# Lattice parameter a, formation energy and band gap, crystals of space group Cmm2 that contain arsenic

Below are lattice parameter a, formation energy and band gap of 7 crystals of space group Cmm2 that contain arsenic. All values were calculated with PBE in VASP.

| crystal | a (Å) | formation energy (eV/atom) | band gap (eV) |
|---|---|---|---|
| Y3ZnTlAs2P2 | 9.1440 | -0.79 | 1.0 |
| Al2Ga2SbAs3 | 8.2898 | -0.33 | 0.4 |
| Al3InSb2As2 | 8.5810 | -0.25 | 0.4 |
| In4As3P | 8.6815 | -0.24 | 0.0 |
| Ga3InSb2As2 | 8.5955 | -0.19 | 0.0 |
| Cu2AuAsSe2S2 | 7.9183 | -0.07 | 0.0 |
| Cu3AsSe2S2 | 7.6405 | -0.01 | 0.0 |

A higher formation energy generally goes with a smaller lattice parameter a here, though not in every case. In4As3P and Al2Ga2SbAs3 go against this: In4As3P has the higher formation energy (-0.24 eV/atom against -0.33 eV/atom) but the larger lattice parameter a (8.6815 Å against 8.2898 Å). Of all entries, Y3ZnTlAs2P2 has the largest lattice parameter a, 9.1440 Å, and Cu3AsSe2S2 the smallest lattice parameter a, 7.6405 Å.

Measured band gaps are usually larger than those from PBE.